Calculations with MACE-MPA-0 in MACE were carried out for 16 crystals that contain cobalt, and the resulting formation energy and Young's modulus are collected in the table.

```
crystal               formation energy (eV/atom)  Young's modulus (GPa)
Co2PtSi6 (Immm)                           −0.469                    118
ZrCo2 (cubic Laves)                       −0.312                    122
Hf12CoAgBi4 (P-62m)                       −0.166                    122
CdCo6Ge6 (P6/mmm)                         −0.101                    156
Ti2Al6Co2NiCu (Pmm2)                      −0.398                    169
Al8CoNi4Ag (P2/m)                         −0.480                    182
AlCoCuRu (F-43m)                          −0.118                    183
CoPdSi2 (Pmc2_1)                          −0.547                    185
Co2Cu (P-6m2)                              0.084                    187
Nb3Co8Mo (P-4m2)                          −0.110                    199
Nb5Co11 (P4mm)                            −0.064                    203
Co3Cu2Ru (P3m1)                            0.112                    208
NbCo8Mo3 (P-4m2)                          −0.014                    220
FeCo6Pt (P4/mmm)                          −0.006                    235
Co3Rh (Cu3Au type)                         0.052                    268
CoRh (Fd-3m)                               0.076                    305
```

Of all entries, Co3Cu2Ru has the highest formation energy, at 0.112 eV/atom, while CoPdSi2 has the lowest formation energy, at −0.547 eV/atom. Young's modulus and formation energy follow each other loosely: the crystals with a higher Young's modulus are mostly those with a higher formation energy. A counterexample is given by CoPdSi2 and Hf12CoAgBi4. Although CoPdSi2 has the higher Young's modulus (185 GPa against 122 GPa), a lower formation energy is obtained for it (−0.547 eV/atom against −0.166 eV/atom).